# Computed volume per atom, transverse speed of sound and Young's modulus for crystals of space group Cm that contain phosphorus

This table collects PET-MAD-S 1.6 results for the volume per atom, transverse speed of sound and Young's modulus of 8 crystals of space group Cm that contain phosphorus. I performed the calculations with UPET 0.3.1.

| crystal | volume per atom (Å³) | transverse speed of sound (km/s) | Young's modulus (GPa) |
|---|---|---|---|
| Al7AsP6 | 20.84 | 4.269 | 117 |
| Ga7AsP6 | 20.56 | 3.334 | 119 |
| Al5GaSbAs3P2 | 23.10 | 3.275 | 99 |
| AlGa5As3P2N | 19.59 | 3.241 | 125 |
| AlGa2In3P6 | 22.93 | 3.054 | 100 |
| Al3In2Sb2P3 | 25.91 | 2.747 | 80 |
| GaIn4BAs3P3 | 23.19 | 2.683 | 94 |
| In7AsP6 | 26.08 | 2.445 | 75 |

In this set, the volume per atom and the Young's modulus rank the crystals in strictly opposite order.